## On the density and volume per atom of elemental crystals

The table below lists the density and volume per atom of 8 elemental crystals. All values were calculated with SCAN in ABACUS.

| crystal | structure | density (g/cm³) | volume per atom (Å³) |
|---|---|---|---|
| Mg | hcp | 1.74 | 23.24 |
| I | Fmmm | 5.50 | 38.29 |
| Ge | diamond | 5.54 | 21.75 |
| Zr | bcc | 6.54 | 23.17 |
| Nb | bcc | 8.60 | 17.94 |
| Li | bcc | 0.61 | 18.88 |
| W | bcc | 19.99 | 15.27 |
| Au | fcc | 19.00 | 17.21 |

On the whole, the crystals with the larger volume per atom are those with the lower density. The tendency does not hold for I and Li. Although the volume per atom is larger for I, at 38.29 Å³ compared with 18.88 Å³, its density of 5.50 g/cm³ is higher than the 0.61 g/cm³ of Li. Density is mean atomic mass over volume per atom. In I the volume per atom is larger than in Li. The mean atomic mass of I, at 127 u, exceeds that of Li, at 7 u, by a greater factor. Hence I is the denser of the two. The density is highest for W (19.99 g/cm³). It is lowest for Li (0.61 g/cm³).